### Computed elastic constant C13, longitudinal speed of sound, Young's modulus and Poisson's ratio for crystals of three elements

Calculations with SevenNet-l3i5, carried out in SevenNet, provide the elastic constant C13, longitudinal speed of sound, Young's modulus and Poisson's ratio of the 17 crystals of three elements listed below.

```
crystal,structure,C13 (GPa),longitudinal speed of sound (km/s),Young's modulus (GPa),Poisson's ratio
AlB2As3,P3m1,47.5,5.15,100,0.2630
Al3InO6,R3,104.4,8.29,270,0.2770
ZrMoS8,P422,17.0,4.79,66,0.2861
HfCrSb2,P-3m1,49.8,3.44,80,0.2903
Ti3InN2,P6_3/mmc,101.6,6.78,214,0.2961
LaCo3Si2,P6/mmm,111.3,5.82,173,0.3090
ZrCrN2,P-3m1,133.8,6.54,205,0.3112
YAsO4,I4_1/amd,86.3,6.47,137,0.3150
Ce2TiO6,P-3m1,144.8,6.56,184,0.3323
NbSiC2,R3m,124.4,7.58,180,0.3421
SrHfCu10,P6/mmm,81.9,4.33,98,0.3513
La2In8Co,P4/mmm,44.1,3.27,49,0.3553
ZrSiC2,P6_3mc,89.0,6.88,122,0.3589
In3AsN2,P3m1,64.6,4.41,69,0.3700
Al3CuPt,P-3m1,92.0,4.84,90,0.3804
Zr6In2Ni,P-62m,79.4,4.21,65,0.3844
La5YO9,P3m1,78.3,4.89,78,0.3869
```

The elastic constant C13 ranges from 17.0 GPa for ZrMoS8 to 144.8 GPa for Ce2TiO6. In general, crystals with a higher Young's modulus also have a higher elastic constant C13, although the relation is not strict. The tendency is not followed by AlB2As3 and Zr6In2Ni. Here AlB2As3 has the higher Young's modulus, 100 GPa compared with 65 GPa, while its elastic constant C13 of 47.5 GPa is lower than the value of 79.4 GPa for Zr6In2Ni. ZrMoS8 and Zr6In2Ni have almost equal Young's moduli, 66 GPa and 65 GPa. Their elastic constants C13, however, are clearly different: 17.0 GPa and 79.4 GPa.